Listed below are the lattice parameter a and formation energy of 10 crystals of space group P6_3mc that contain tin. All values are calculated, with PET-OMAD-S as the method and UPET 0.3.1 as the program.

| crystal | a (Å) | formation energy (eV/atom) |
|---|---|---|
| NaSnN | 3.3213 | -0.17 |
| SnC | 3.5583 | 0.76 |
| NaSnP | 3.8680 | -0.31 |
| KSnP | 3.9899 | -0.37 |
| NaSnAs | 4.0017 | -0.31 |
| CsSnP | 4.0922 | -0.36 |
| KSnSb | 4.3949 | -0.34 |
| LuAuSn | 4.6139 | -0.77 |
| YAuSn | 4.6371 | -0.90 |
| YAgSn | 4.6624 | -0.68 |

The table shows a tendency for the lattice parameter a to decrease as the formation energy increases, though not without exceptions. This does not hold for KSnSb and KSnP. The formation energy is -0.34 eV/atom for KSnSb and -0.37 eV/atom for KSnP, while the lattice parameter a is 4.3949 Å and 3.9899 Å, so the lattice parameter a of KSnSb is larger.

The lattice parameter a increases steadily along the series NaSnN 3.3213 Å, NaSnP 3.8680 Å, NaSnAs 4.0017 Å, in which one element is replaced by the next heavier member of its group. The 3 crystals that contain sodium have a mean lattice parameter a of 3.7303 Å, compared with 4.2784 Å for the others. Of the crystals in the table, YAgSn has the largest lattice parameter a, at 4.6624 Å, and NaSnN the smallest, at 3.3213 Å.